Calculated band gap and lattice parameter a of crystals of space group P31m that contain arsenic

The table below lists the band gap and lattice parameter a of 10 crystals of space group P31m that contain arsenic, which I calculated with PBEsol in Quantum ESPRESSO. I have included the mean atomic mass, but it was not calculated in the same sense as the other columns. It comes from the formula alone.

| crystal | band gap (eV) | mean atomic mass (u) | a (Å) |
|---|---|---|---|
| Ca6As3BrCl2 | 1.7 | 51 | 7.485 |
| Al6Sb5As | 0.9 | 70 | 7.415 |
| Al6SbAs5 | 1.3 | 55 | 7.033 |
| Al6SbAs3P2 | 1.6 | 48 | 6.942 |
| AlGa5As6 | 0.6 | 69 | 6.918 |
| TiOsAs | 0.0 | 104 | 6.390 |
| Sc6AsN5 | 1.7 | 35 | 6.348 |
| Al3Ga3As2PN3 | 0.0 | 43 | 6.138 |
| Al5GaAs2N4 | 0.2 | 34 | 5.925 |
| B6AsP2N3 | 0.3 | 20 | 5.040 |

At one end of the range in lattice parameter a stands Ca6As3BrCl2 with 7.485 Å, at the other B6AsP2N3 with 5.040 Å. If I compare two crystals from the table, the one with the higher mean atomic mass more often than not has the larger lattice parameter a.

I would point to TiOsAs and Ca6As3BrCl2 as a case that goes against this. Although TiOsAs has the higher mean atomic mass (104 u, compared with 51 u), its lattice parameter a (6.390 Å) is smaller than that of Ca6As3BrCl2 (7.485 Å). The 4 crystals that contain nitrogen have a mean lattice parameter a of 5.863 Å, the others one of 7.030 Å.